Selenium-doped crystals: calculated distance to the site's neighbours, gap between filled and empty levels and change in volume per atom

Here we present distance to the site's neighbours, gap between filled and empty levels and change in volume per atom for 10 selenium-doped crystals, all calculated with HSE06 in the unnamed code.

\begin{tabular}{lrrrrr}
\hline
crystal & crystal structure & defect & mean distance to neighbours (Å) & gap between filled and empty levels (eV) & change in volume (\%) \\
\hline
La3Au3Bi4 & I-43d & Se-doped, cell of 40 atoms & 2.91 & 0.00 & -0.478 \\
InSb & zinc blende & Se-doped, cell of 32 atoms & 2.86 & 0.00 & 1.333 \\
In2S3 & R-3c & Se-doped, cell of 40 atoms & 2.71 & 1.36 & 0.777 \\
Zn2BiSbO6 & R-3 & Se-doped, cell of 30 atoms & 2.61 & 3.67 & 8.429 \\
CaTa4O11 & P6\_322 & Se-doped, cell of 32 atoms & 2.59 & 3.12 & 2.481 \\
Ga4GeO8 & C2/m & Se-doped, cell of 39 atoms & 2.39 & 3.40 & 2.084 \\
SrTiO3 & I4/mcm & Se-doped, cell of 40 atoms & 2.34 & 2.86 & 5.884 \\
MgSiO3 & Pnma & Se-doped, cell of 40 atoms & 2.28 & 5.46 & 6.342 \\
SiO2 & I-42d & Se-doped, cell of 24 atoms & 2.23 & 5.50 & 3.360 \\
ZrSiO4 & I4\_1/amd & Se-doped, cell of 48 atoms & 2.10 & 4.47 & 3.321 \\
\hline
\end{tabular}

As a general tendency, the gap between filled and empty levels is smaller in crystals whose distance to the site's neighbours is larger. The trend does not hold for Se-doped Zn2BiSbO6 and Se-doped SrTiO3. Although Se-doped Zn2BiSbO6 has the larger distance to the site's neighbours (2.61 Å versus 2.34 Å), its gap between filled and empty levels of 3.67 eV is larger than the 2.86 eV of Se-doped SrTiO3.